The table lists the minimum direct gap, volume per atom, effective hole mass and density of 7 crystals that contain bismuth. All values come from calculations with RPBE in SIESTA.

| crystal | structure | minimum direct gap (eV) | volume per atom (Å³) | hole mass (mₑ) | density (g/cm³) |
|---|---|---|---|---|---|
| TaPb2BiS6 | C2/m | 0.7 | 26.29 | 0.44 | 6.30 |
| K2CuBiBr6 | Fm-3m | 1.5 | 34.91 | 0.45 | 3.95 |
| La2InBiO6 | P-6m2 | 2.5 | 17.85 | 1.20 | 6.49 |
| LiZrHfBiO6 | I-4 | 2.1 | 13.72 | 1.55 | 7.04 |
| LaGa2BiO6 | R32 | 2.3 | 12.58 | 1.62 | 7.70 |
| KHf2BiO6 | Amm2 | 3.5 | 14.85 | 1.84 | 7.84 |
| LaSc2BiO6 | R32 | 1.8 | 13.87 | 3.76 | 6.39 |

The density and the minimum direct gap mostly rise together: a higher density usually comes with a larger minimum direct gap. One exception involves TaPb2BiS6 and K2CuBiBr6. The density of TaPb2BiS6 (6.30 g/cm³) exceeds that of K2CuBiBr6 (3.95 g/cm³), while its minimum direct gap (0.7 eV) is smaller than that of K2CuBiBr6 (1.5 eV).